## A table of mean nearest-neighbour distance and density for crystals that contain mercury

The mean nearest-neighbour distance and density shown for these 9 crystals that contain mercury are calculated values, obtained with PBE in GPAW 26.7.0. Mean atomic masses are fixed by the formula alone and are not outputs of the calculations.

```
crystal            structure  mean atomic mass (u)  mean nearest-neighbour distance (Å)  density (g/cm³)
Hg3Pt2Sn                 R3m                185.11                                2.778           13.405
ZnHgBiI                 P3m1                150.46                                2.826            6.672
HgCdTe2                 Ima2                142.05                                2.862            6.498
CdHg3Te2S2              Cmm2                129.19                                2.673            6.823
HfHgSbN                 P3m1                128.71                                2.293            8.374
Cd2HgSe3                Imm2                110.39                                2.684            6.114
ZnHg3S4                P-43m                 99.42                                2.458            6.573
Cs2CdHgCl6             Fm-3m                 79.15                                2.885            4.274
NaHgH3      cubic perovskite                 45.32                                2.165            5.888
```

The highest density in the table belongs to Hg3Pt2Sn, at 13.405 g/cm³, and the lowest density to Cs2CdHgCl6, at 4.274 g/cm³. As a rule, though not without exceptions, the density is higher where the mean atomic mass is higher. ZnHgBiI and HfHgSbN do not fit the pattern. The mean atomic mass of ZnHgBiI, 150.46 u, is higher than that of HfHgSbN, 128.71 u, but its density is lower: 6.672 g/cm³ versus 8.374 g/cm³. ZnHgBiI is the less dense of the two even though its atoms are heavier. The reason is that they take up more room, 37.4 Å³ per atom against 25.5 Å³ for HfHgSbN. Density is mean atomic mass divided by volume per atom, so the larger volume outweighs the greater mass. Those that contain cadmium, 4 in all, reach a mean density of 5.927 g/cm³, while the remaining crystals average 8.182 g/cm³.